The table below lists the volume per atom and density of 8 crystals that contain cadmium, as calculated with PBE in the unnamed code. The mean atomic mass is given for reference. It is determined by the formula rather than by the calculations.

```
crystal,structure,volume per atom (Å³),density (g/cm³),mean atomic mass (u)
Cs2Cd,P6_3/mmc,78.2,2.678,126.1
Cd3O2,P6/mmm,21.4,5.734,73.8
Cd3HgSe4,I-42m,30.0,5.914,106.7
CdF2,I4/mmm,13.7,6.069,50.1
CdTe3,I4/mmm,30.7,6.701,123.8
Cd5Se,R-3m,25.6,6.930,106.8
CdSnO2,P4/mmm,14.7,7.451,65.8
Cd2HgO3,R-3m,15.8,8.307,78.9
```

Among these crystals, Cs2Cd has the largest volume per atom and CdF2 the smallest. A larger volume per atom is generally accompanied by a higher mean atomic mass in this table. One exception is Cd3O2. Its volume per atom of 21.4 Å³ exceeds the 15.8 Å³ of Cd2HgO3, while its mean atomic mass, at 73.8 u, is lower than that of Cd2HgO3, at 78.9 u.